The table below lists the minimum direct gap, effective electron mass and volume per atom of 8 crystals of space group Pm, all of which I calculated with AM05 in SIESTA. Whether all of these crystals can be made is not something calculations of this kind can show, and some are known only on paper.

\begin{tabular}{lrrr}
\hline
crystal & minimum direct gap (eV) & electron mass (mₑ) & volume per atom (Å³) \\
\hline
Cs2GeSnCl6 & 3.32 & 2.961 & 34.1 \\
SiGe2Sn3N8 & 0.91 & 0.204 & 14.2 \\
Cs2PNO6 & 3.05 & 1.227 & 22.9 \\
AlGa3In4N8 & 0.52 & 0.083 & 13.5 \\
Na2PNO6 & 2.91 & 1.043 & 14.3 \\
ZnBe3SO3 & 1.74 & 0.402 & 10.0 \\
Hf3SiGe2N8 & 1.98 & 0.428 & 14.2 \\
ZnBe3SeO3 & 0.68 & 0.352 & 10.9 \\
\hline
\end{tabular}

I found the largest volume per atom for Cs2GeSnCl6, at 34.1 Å³, while the smallest belongs to ZnBe3SO3, at 10.0 Å³. There is a rough trend in the table. The crystals with a larger volume per atom usually also have a larger minimum direct gap. An example that breaks the pattern is AlGa3In4N8 compared with ZnBe3SO3. Its volume per atom (13.5 Å³) is larger than that of ZnBe3SO3 (10.0 Å³), and still its minimum direct gap (0.52 eV) is smaller than the 1.74 eV of ZnBe3SO3.